The table lists the formation energy and volume per atom of 16 crystals of space group C2, which we calculate with PBEsol in VASP.

```
crystal         formation energy (eV/atom)  volume per atom (Å³)
ZnCdCu4Ge2Te8                       -0.129                27.360
ZnIn4CdSe8                          -0.535                27.355
Al2GaIn4B3Sb10                       0.178                27.203
SbAs                                 0.049                25.954
Al2Ag2Se3S                          -0.618                23.071
Zn2Cu4GeSnSe8                       -0.351                22.094
Ga2Ag2SeS3                          -0.492                21.698
BeAg2SiS4                           -0.481                18.797
TaNb2Al2W3                          -0.119                16.066
V2Pb3O8                             -1.959                14.871
Pd5Pt3W4                            -0.234                14.740
K4ZrHfF12                           -3.458                14.248
KLiTa2O6                            -2.696                13.773
Al3GaRu2                            -0.635                13.710
MgZn2O3                             -1.889                11.847
MgZn3Si4O12                         -2.466                11.040
```

In most cases, the crystal with the larger volume per atom also has the higher formation energy. ZnIn4CdSe8 departs from this trend: its volume per atom is larger than that of TaNb2Al2W3 (27.355 Å³ against 16.066 Å³), yet its formation energy is lower (-0.535 eV/atom against -0.119 eV/atom). For the 4 crystals that contain oxygen, we find a mean formation energy of -2.252 eV/atom. The remaining crystals average -0.569 eV/atom. Close agreement in volume per atom, 14.871 Å³ for V2Pb3O8 and 14.740 Å³ for Pd5Pt3W4, comes with a clear difference in formation energy, -1.959 eV/atom and -0.234 eV/atom. Of all crystals listed, Al2GaIn4B3Sb10 shows the highest formation energy, at 0.178 eV/atom, while K4ZrHfF12 shows the lowest, at -3.458 eV/atom.